## Table of volume per atom and density for crystals of space group P4/nmm that contain silver

Calculations with SevenNet-l3i5 in SevenNet 0.13.0 gave the volume per atom and density of 7 crystals of space group P4/nmm that contain silver. These values are collected in the table. The mean atomic mass comes from the formula alone. No calculation is needed for it.

```
crystal   volume per atom (Å³)  density (g/cm³)  mean atomic mass (u)
NaAgPdH4                 11.88              4.8                  34.5
NaAgO                    15.26              5.3                  49.0
LiAl2Ag2                 19.35              4.7                  55.3
ZrAgSiAs                 17.99              7.0                  75.5
AgRh                     16.35             10.7                 105.4
LaAgSb2                  26.93              7.6                 122.6
CeAgSb2                  25.47              8.0                 122.9
```

The density is highest for AgRh and lowest for LiAl2Ag2. The values are 10.7 g/cm³ and 4.7 g/cm³. Where the mean atomic mass is higher, the density is mostly higher too. LiAl2Ag2 and NaAgPdH4 break the tendency. With 55.3 u, the mean atomic mass of LiAl2Ag2 is higher than the 34.5 u of NaAgPdH4. Its density, 4.7 g/cm³, is lower than the 4.8 g/cm³ of NaAgPdH4.